Single layers that contain tellurium: calculated mean nearest-neighbour distance and effective electron mass

Table 1 lists the mean nearest-neighbour distance and effective electron mass of 10 single layers that contain tellurium. I calculated all values with r2SCAN in VASP 6.6.1.

```json
[
  {"crystal": "VReTe4", "mean nearest-neighbour distance (Å)": 2.6810, "electron mass (mₑ)": 0.803},
  {"crystal": "Hf4Te3SeS4", "mean nearest-neighbour distance (Å)": 2.6351, "electron mass (mₑ)": 0.681},
  {"crystal": "WMoTe2SeS", "mean nearest-neighbour distance (Å)": 2.5367, "electron mass (mₑ)": 0.515},
  {"crystal": "Pb8Te3SeS4", "mean nearest-neighbour distance (Å)": 2.7836, "electron mass (mₑ)": 0.256},
  {"crystal": "Ga2TeS", "mean nearest-neighbour distance (Å)": 2.4699, "electron mass (mₑ)": 0.220},
  {"crystal": "Sn4TeSe3", "mean nearest-neighbour distance (Å)": 2.7403, "electron mass (mₑ)": 0.186},
  {"crystal": "As2Te3", "mean nearest-neighbour distance (Å)": 2.6957, "electron mass (mₑ)": 0.140},
  {"crystal": "GeSnBi4Te8", "mean nearest-neighbour distance (Å)": 3.0529, "electron mass (mₑ)": 0.118},
  {"crystal": "Bi2Sb2Te4SeS", "mean nearest-neighbour distance (Å)": 2.9240, "electron mass (mₑ)": 0.118},
  {"crystal": "Bi4Te3Se3", "mean nearest-neighbour distance (Å)": 2.9926, "electron mass (mₑ)": 0.117}
]
```

As a rule, though not without exception, a crystal with a larger effective electron mass has a smaller mean nearest-neighbour distance here. An exception is VReTe4: its effective electron mass of 0.803 mₑ is larger than that of Ga2TeS (0.220 mₑ), but its mean nearest-neighbour distance is larger, 2.6810 Å compared with 2.4699 Å. The mean nearest-neighbour distance ranges from 2.4699 Å for Ga2TeS to 3.0529 Å for GeSnBi4Te8.